## Crystals of space group P3m1 that contain phosphorus: lattice parameter a and density

So far, 7 crystals of space group P3m1 that contain phosphorus have been calculated with PW91 in SIESTA 5.4.2, and their lattice parameter a and density are listed in the table. The column of mean atomic masses follows from each formula and needs no calculation.

```json
[
  {"crystal": "In6SbAs2P3", "a (Å)": 4.36, "density (g/cm³)": 4.944, "mean atomic mass (u)": 87.79},
  {"crystal": "Al6SbAs2P3", "a (Å)": 4.04, "density (g/cm³)": 3.098, "mean atomic mass (u)": 43.87},
  {"crystal": "GaIn2Sb2P", "a (Å)": 4.46, "density (g/cm³)": 5.067, "mean atomic mass (u)": 95.64},
  {"crystal": "AlGaPN", "a (Å)": 3.56, "density (g/cm³)": 3.648, "mean atomic mass (u)": 35.42},
  {"crystal": "AlInSbP", "a (Å)": 4.28, "density (g/cm³)": 4.304, "mean atomic mass (u)": 73.63},
  {"crystal": "Ga6SbAs2P3", "a (Å)": 4.05, "density (g/cm³)": 4.567, "mean atomic mass (u)": 65.24},
  {"crystal": "In2PN", "a (Å)": 3.91, "density (g/cm³)": 5.327, "mean atomic mass (u)": 68.66}
]
```

Where the mean atomic mass is higher, the lattice parameter a is usually larger too. For In2PN and Al6SbAs2P3, things go the other way: In2PN leads in mean atomic mass with 68.66 u against 43.87 u, but its lattice parameter a is smaller, at 3.91 Å compared with 4.04 Å. With one element moving down its group, the lattice parameter a rises throughout: Al6SbAs2P3 4.04 Å, Ga6SbAs2P3 4.05 Å, In6SbAs2P3 4.36 Å.